**Calculated values of density and minimum optical phonon frequency for crystals of 5 elements**

The table collects the calculated density and minimum optical phonon frequency of 10 crystals of 5 elements, obtained with r2SCAN as implemented in the unnamed plane-wave code.

\begin{tabular}{lrr}
\hline
crystal & density (g/cm³) & min. optical phonon at Γ (cm⁻¹) \\
\hline
KCaCO3F (P-6m2) & 2.638 & 122.0 \\
ZnAl3GaCdO8 (R3m) & 5.307 & 153.1 \\
AlGaIn2AsN3 (Cm) & 5.955 & 57.2 \\
AlGaIn2AsP3 (Pmm2) & 4.357 & 67.9 \\
Sr2Au2SeSF2 (P4mm) & 7.715 & -104.1 \\
ZnAu2SnSe3S (Cm) & 7.003 & -44.1 \\
BaSrHfSnO6 (Pmmm) & 7.335 & -46.3 \\
ScAlCu2SeS3 (P1) & 3.823 & 64.8 \\
BaScBO3F2 (P-62c) & 4.460 & 77.6 \\
AlGaCu2Se2S2 (C2) & 4.622 & 67.1 \\
\hline
\end{tabular}

An inverse relation between minimum optical phonon frequency and density is seen: the crystals with a higher minimum optical phonon frequency mostly show a lower density. An exception to this tendency is provided by ZnAl3GaCdO8 and ScAlCu2SeS3: ZnAl3GaCdO8 has the higher minimum optical phonon frequency of the two (153.1 cm⁻¹ against 64.8 cm⁻¹), yet its density (5.307 g/cm³) is higher than that of ScAlCu2SeS3 (3.823 g/cm³). A mean minimum optical phonon frequency of 82.0 cm⁻¹ is obtained for the 5 crystals that contain aluminium, and one of 1.0 cm⁻¹ for the rest.

In the table, negative phonon frequencies denote imaginary frequencies, which indicate that the structure is not stable in this form.